The table below collects the minimum direct gap and effective electron mass for 13 crystals of space group C2/m, computed with r2SCAN in VASP. For the structures, we used ones already relaxed with PBE+D3(BJ), a separate method from the one used here. Unlike the other columns, the mean atomic mass follows from the formula alone.

| crystal | minimum direct gap (eV) | mean atomic mass (u) | electron mass (mₑ) |
|---|---|---|---|
| AlCl3 | 5.9 | 33.33 | 1.0 |
| MgCdCl4 | 4.8 | 46.42 | 0.5 |
| CaCdCl4 | 4.4 | 49.05 | 0.5 |
| CaCdBr4 | 3.6 | 78.68 | 0.4 |
| CaCdI4 | 2.9 | 110.01 | 0.6 |
| HgH4C4N2Cl2 | 2.8 | 27.04 | 2.0 |
| InAgCl4 | 2.3 | 60.75 | 0.5 |
| P2TeO8 | 1.5 | 28.87 | 0.7 |
| HgBiO2 | 1.4 | 110.39 | 0.3 |
| GaIn2Se3 | 1.4 | 89.38 | 0.2 |
| B2PN | 1.3 | 16.65 | 0.3 |
| BiSeS | 1.2 | 106.67 | 0.3 |
| SbSeS | 1.1 | 77.60 | 0.3 |

Of all the crystals here, AlCl3 gives the largest minimum direct gap, 5.9 eV, and SbSeS the smallest minimum direct gap, 1.1 eV. As a rough rule in this table, a larger minimum direct gap goes along with a larger effective electron mass, with some exceptions. One exception is MgCdCl4 against HgH4C4N2Cl2: MgCdCl4 has the larger minimum direct gap (4.8 eV against 2.8 eV), yet its effective electron mass is smaller, 0.5 mₑ against 2.0 mₑ. Here is a group trend. Moving one element down its column of the periodic table, the minimum direct gap drops each time: CaCdCl4 4.4 eV, CaCdBr4 3.6 eV, CaCdI4 2.9 eV.